## Lattice parameter a and density of crystals with the rock-salt structure that contain arsenic

The table summarizes the lattice parameter a and density computed for 13 crystals with the rock-salt structure that contain arsenic, using the PET-MAD-S 1.6 method as implemented in UPET. Mean atomic masses were obtained from the formulae rather than from the calculations.

| crystal | a (Å) | mean atomic mass (u) | density (g/cm³) |
|---|---|---|---|
| AlAs | 5.2721 | 51.0 | 4.6 |
| ScAs | 5.4843 | 59.9 | 4.8 |
| YAs | 5.8203 | 81.9 | 5.5 |
| TiAs | 5.1781 | 61.4 | 5.9 |
| BAs | 4.5754 | 42.9 | 5.9 |
| LaAs | 6.1532 | 106.9 | 6.1 |
| GeAs | 5.3723 | 73.8 | 6.3 |
| GaAs | 5.3242 | 72.3 | 6.4 |
| SnAs | 5.7613 | 96.8 | 6.7 |
| ZrAs | 5.4660 | 83.1 | 6.8 |
| InAs | 5.6862 | 94.9 | 6.9 |
| CdAs | 5.5948 | 93.7 | 7.1 |
| NbAs | 5.2697 | 83.9 | 7.6 |

Among the crystals listed, LaAs exhibits the largest lattice parameter a, at 6.1532 Å, while BAs exhibits the smallest, at 4.5754 Å. In most cases, the lattice parameter a is larger where the mean atomic mass is higher. This tendency is not followed by NbAs and ScAs. Although the mean atomic mass of NbAs is higher (83.9 u against 59.9 u), its lattice parameter a of 5.2697 Å is smaller than the 5.4843 Å of ScAs. In the series ScAs 5.4843 Å, YAs 5.8203 Å, LaAs 6.1532 Å, where a single element is replaced by the next member down its group, the lattice parameter a increases at every step.